The following 14 crystals that contain phosphorus were calculated with vdW-DF-cx in SIESTA 5.4.2. The table gives their mean nearest-neighbour distance and density. The column for mean atomic mass is derived from the formula of each crystal and involves no calculation.

```
crystal,mean atomic mass (u),mean nearest-neighbour distance (Å),density (g/cm³)
BP (Fmm2),21,1.88,2.1
BP (wurtzite),21,1.97,2.9
Al4AsPN2 (P-42m),30,2.09,3.2
Be2Si2AsP3 (Pm),30,2.19,2.9
MoP2 (Pa-3),53,2.33,5.0
Mn2PCl (P4mm),44,2.37,3.9
Al5As4P (R3m),47,2.45,3.4
Li3P (P6_3/mmc),13,2.51,1.4
Ga4Sb3P (Amm2),84,2.54,5.1
Al2In4Sb2AsP3 (Cm),77,2.54,4.7
Cd2PCl (R3m),73,2.55,4.3
In4As3P (Pmm2),89,2.62,5.2
In5As4P (Imm2),90,2.62,5.3
AlIn2P3 (P-3m1),58,2.66,4.9
```

There is a positive tendency: where the mean nearest-neighbour distance is larger, the mean atomic mass is usually higher. Compare Li3P and Al4AsPN2: the mean nearest-neighbour distance is 2.51 Å for Li3P and 2.09 Å for Al4AsPN2, so Li3P has the larger mean nearest-neighbour distance. Its mean atomic mass is nevertheless lower, at 13 u against 30 u. AlIn2P3 shows the largest mean nearest-neighbour distance in the table (2.66 Å). The smallest mean nearest-neighbour distance belongs to BP (Fmm2) (1.88 Å). Some of these crystals exist only on paper. Calculations of this kind do not tell whether all of them can be made.